# Crystals that contain caesium, with calculated minimum direct gaps

The following 8 crystals that contain caesium were calculated with PBEsol in VASP, and the table reports their minimum direct gaps. The crystal structures used here had previously been relaxed with r2SCAN. The mean atomic mass column follows from the formula of each crystal and is included for reference.

```
crystal    structure  mean atomic mass (u)  minimum direct gap (eV)
CsLiZnF4      P4/mmm                  40.2                     5.11
Cs2RbBiF6      Fm-3m                  67.4                     4.82
CsCSN           Pnma                  47.7                     4.32
Cs3TaO8        I-42m                  59.0                     3.22
Cs2TaAgS4       Fddd                  85.4                     2.65
CsGeCl3          R3m                  62.4                     1.90
CsMnI3      P6_3/mmc                 113.7                     1.78
Cs2PdI6       I4/mmm                 126.0                     0.77
```

There is a general tendency for the minimum direct gap to decrease as the mean atomic mass increases, with some departures from it. A case that does not fit is the comparison of Cs2RbBiF6 (mean atomic mass 67.4 u, minimum direct gap 4.82 eV) with Cs3TaO8 (mean atomic mass 59.0 u, minimum direct gap 3.22 eV), where the higher mean atomic mass is accompanied by a larger minimum direct gap. Of all entries, CsLiZnF4 shows the largest minimum direct gap (5.11 eV). At the other end stands Cs2PdI6, with 0.77 eV.